**Computed band gaps of crystals that contain scandium**

The table below lists the band gaps of 10 crystals that contain scandium, calculated with SCAN in VASP 6.6.1. These values were computed on structures that had already been relaxed with rev-vdW-DF2. I added the mean atomic mass for comparison. It comes from the formula, not from the calculations.

\begin{tabular}{lrrr}
\hline
crystal & structure & band gap (eV) & mean atomic mass (u) \\
\hline
ScBN2 & P3m1 & 2.6 & 21 \\
ScGe2SbS5 & P3m1 & 0.9 & 52 \\
ScGe2SbSe5 & P3m1 & 0.7 & 79 \\
ScGe2SbTe5 & P3m1 & 0.4 & 106 \\
Sc2Te2Se & R-3m & 0.3 & 85 \\
ScGe2BiO5 & P3m1 & 0.0 & 53 \\
ScBN2 & P-6m2 & 0.0 & 21 \\
ScGe2SbO5 & P3m1 & 0.0 & 44 \\
ScGe2AsO5 & P3m1 & 0.0 & 38 \\
ScInPI & P4mm & 0.0 & 79 \\
\hline
\end{tabular}

The band gap does not follow the mean atomic mass in any obvious pattern here. No uniform trend of the band gap accompanies the steps down the group in ScGe2SbO5 0.0 eV, ScGe2SbS5 0.9 eV, ScGe2SbSe5 0.7 eV, ScGe2SbTe5 0.4 eV. The 3 crystals that contain oxygen have a mean band gap of 0.0 eV, the others one of 0.7 eV.

These results don't settle whether the crystals can be made. Some of them exist only on paper.